Table of effective hole masses: crystals that contain aluminium

Below are 11 crystals that contain aluminium. Their effective hole masses come from vdW-DF-C09 calculations run in SIESTA. These values rest on structures relaxed earlier with r2SCAN. The mean atomic mass is not a calculated result. It follows directly from the formula.

```
crystal             hole mass (mₑ)  mean atomic mass (u)
Al3Ga3In2As8 (C2)            0.120                  69.9
Al5GaIn2As8 (Imm2)           0.165                  64.6
Al3InAs4 (Amm2)              0.189                  61.9
Al7InSb3As2P3 (Pm)           0.230                  57.0
ZrAl2PbO6 (R32)              1.260                  44.8
Al5B2As5P2 (R3m)             0.288                  42.4
Y2Sc2AlInN6 (Cm)             0.477                  41.1
Y2Al3InN6 (C2/m)             0.470                  38.1
BaZrAl2O6 (R32)              1.015                  37.9
BaZrAl2O6 (P2_1/c)           1.429                  37.9
AlGaB4N6 (Pm)                0.793                  18.7
```

No crystal here has an effective hole mass above that of BaZrAl2O6 (P2_1/c), which is 1.429 mₑ, and none has one below that of Al3Ga3In2As8, which is 0.120 mₑ. As a tendency, the crystals with the larger effective hole masses are those with the lower mean atomic masses, with some exceptions. This does not hold for ZrAl2PbO6 against Y2Al3InN6. With 1.260 mₑ its effective hole mass is larger than the 0.470 mₑ of Y2Al3InN6, but its mean atomic mass is higher: 44.8 u compared with 38.1 u. Averaged over the 3 crystals that contain oxygen, the effective hole mass is 1.235 mₑ. Over the rest it is 0.342 mₑ.